Calculated effective electron mass and band gap of crystals of three elements

We calculate the effective electron mass and band gap of 9 crystals of three elements with LDA, using SIESTA, and collect the results in the table below. All calculations use geometries relaxed beforehand with PBEsol. The mean atomic mass is not a result of the calculations. It follows directly from the formula.

| crystal | structure | electron mass (mₑ) | band gap (eV) | mean atomic mass (u) |
|---|---|---|---|---|
| ZrHfO4 | Pmmm | 0.733 | 3.4 | 55.62 |
| CsInS2 | I-42d | 0.335 | 1.9 | 77.96 |
| ZnAl2Te4 | I-4 | 0.309 | 1.6 | 89.96 |
| KLiS2 | P6_3/mmc | 0.676 | 1.5 | 27.54 |
| GaInO3 | C2/m | 0.201 | 1.5 | 46.51 |
| HfGeO3 | P4mm | 0.562 | 1.4 | 59.82 |
| Rb2AgSb | Cmcm | 0.249 | 1.1 | 100.14 |
| Al3InSb4 | P-4m2 | 0.062 | 0.9 | 85.35 |
| AlIn2N3 | R3 | 0.118 | 0.8 | 49.77 |

The effective electron mass ranges from 0.062 mₑ for Al3InSb4 up to 0.733 mₑ for ZrHfO4. Sort the table by effective electron mass, and the band gap mostly increases along with it. KLiS2 does not fit this tendency: its effective electron mass is larger than that of CsInS2 (0.676 mₑ against 0.335 mₑ), yet its band gap is smaller, 1.5 eV against 1.9 eV. Compare HfGeO3 and ZnAl2Te4 as well. Of the two, HfGeO3 shows the larger effective electron mass, 0.562 mₑ against 0.309 mₑ, and still its band gap of 1.4 eV is smaller than the 1.6 eV of ZnAl2Te4. Averaged over the 4 crystals that contain indium, the effective electron mass comes to 0.179 mₑ. The other crystals give a mean of 0.506 mₑ.

Band gaps from LDA usually come out smaller than measured ones.